**Crystals that contain magnesium: formation energy, band gap and bulk modulus**

For 10 crystals that contain magnesium, the table gives formation energy, band gap and bulk modulus. The values come from r2SCAN calculations run in the unnamed plane-wave code. Whether each of these crystals can be made is not settled by such calculations, and some of them exist only on paper.

\begin{tabular}{lrrrr}
\hline
crystal & structure & formation energy (eV/atom) & band gap (eV) & bulk modulus (GPa) \\
\hline
Li4Mg3Hg & Im-3m & -0.137 & 0.00 & 29.55 \\
MgFeF4 & Cmmm & -3.084 & 1.02 & 109.94 \\
MgZn2Se3 & P3m1 & -1.039 & 2.11 & 59.01 \\
Sr2MgBiO6 & Fm-3m & -2.140 & 0.00 & 118.58 \\
MgZnIn4O8 & F-43m & -1.944 & 2.23 & 152.21 \\
Mg2Zn3CdO6 & R3 & -1.956 & 1.75 & 130.79 \\
MgZnSn2O6 & R3 & -2.016 & 2.73 & 164.37 \\
Y3MgN & Pm-3m & -0.850 & 0.00 & 75.19 \\
Mg4HfSiO8 & F-43m & -3.105 & 5.18 & 163.05 \\
MgSc & CsCl type & -0.057 & 0.00 & 52.15 \\
\hline
\end{tabular}

Crystals with a higher bulk modulus mostly have a larger band gap as well. Compare Sr2MgBiO6 with MgZn2Se3. Sr2MgBiO6 has the higher bulk modulus, 118.58 GPa against 59.01 GPa, and still its band gap of 0.00 eV is smaller than the 2.11 eV of MgZn2Se3. For the 5 entries that contain oxygen, the mean band gap comes to 2.38 eV, while the rest come to 0.63 eV. The bulk modulus barely separates MgZnSn2O6 (164.37 GPa) from Mg4HfSiO8 (163.05 GPa), whereas the band gap does: 2.73 eV against 5.18 eV.